### Degree of spin polarisation near the Fermi level, maximum atomic spin moment and density of states near the Fermi level for crystals that contain cobalt

Using Quantum ESPRESSO 7.5 with LDA, we calculated the degree of spin polarisation near the Fermi level, maximum atomic spin moment and density of states near the Fermi level of 14 crystals that contain cobalt, and the results are collected in the table. Before the calculations, each structure was relaxed with PBE. Mean atomic mass is not a calculated result but follows from the chemical formula.

```
crystal,structure,degree of spin polarisation (%),mean atomic mass (u),max. spin moment of an atom (μB),DOS within 0.2 eV of the Fermi level (states/eV per atom)
CoCuGe2O6,R3,100,36.4,2.599,0.76
NaCoCuS2,P3m1,49,41.9,1.798,0.81
FeCo2,CdI2 type,62,57.9,2.424,1.08
CoCuC2,Amm2,30,36.6,0.697,0.75
Co2Cu3O5,R-3m,45,38.8,2.231,1.28
CoRu,C2/m,9,80.0,0.936,1.31
Al2CoCu,P4/mmm,2,44.1,0.196,0.52
Mg2Co,CdI2 type,61,35.8,1.288,1.01
Fe3Co3AsP2,Pm,75,53.5,2.007,0.79
Co5Ir,Amm2,26,81.1,1.815,1.10
Co2IrRu,C2/m,7,102.8,1.235,1.46
FeCoPd,P3m1,73,73.7,2.743,1.25
Co2Pd,P-3m1,61,74.8,1.833,0.90
Co2NiPt,Pmmm,72,92.9,1.831,1.18
```

Values of maximum atomic spin moment range from 0.196 μB for Al2CoCu up to 2.743 μB for FeCoPd. As a rule, though not always, the entries with a larger maximum atomic spin moment also show a higher degree of spin polarisation near the Fermi level. Co2Cu3O5 and Co2NiPt run against this tendency: Co2Cu3O5 has the larger maximum atomic spin moment of the two (2.231 μB against 1.831 μB), yet its degree of spin polarisation near the Fermi level is lower (45 % against 72 %). FeCo2 is another exception: its maximum atomic spin moment is larger than that of Fe3Co3AsP2 (2.424 μB vs. 2.007 μB), yet its degree of spin polarisation near the Fermi level is lower (62 % vs. 75 %).